The following table collects minimum direct gap, ionisation energy and electron affinity for 6 films that contain tin. These are calculated values, obtained with LDA using GPAW 26.7.0. Before these calculations, the structures had been relaxed with another method, HSE06.

| crystal | crystal structure | film | minimum direct gap (eV) | ionisation energy (eV) | electron affinity (eV) |
|---|---|---|---|---|---|
| Ag2SnTe2Se(010) | Cmc2_1 | 20.1 Å | 0.2 | 5.102 | 4.9 |
| SnO2(101) | rutile | 8.0 Å | 0.6 | 7.282 | 6.7 |
| CdSn4Se5(110) | I4/m | 13.2 Å | 0.7 | 4.514 | 4.1 |
| Sn2Te5(100) | C2/m | 11.7 Å | 0.8 | 4.782 | 4.0 |
| BeAg2SnS4(100) | I-4 | 14.1 Å | 1.3 | 5.518 | 4.2 |
| Sr2SnO4(110) | Cmce | 13.0 Å | 2.4 | 5.571 | 3.2 |

The minimum direct gap of Sr2SnO4(110), 2.4 eV, is the largest in the table, while that of Ag2SnTe2Se(010), 0.2 eV, is the smallest. If we compare the electron affinity with the minimum direct gap, we see a general tendency for a larger electron affinity to come with a smaller minimum direct gap. An exception is SnO2(101). Its electron affinity (6.7 eV) is larger than that of Ag2SnTe2Se(010) (4.9 eV), while its minimum direct gap (0.6 eV) is larger than that of Ag2SnTe2Se(010) (0.2 eV).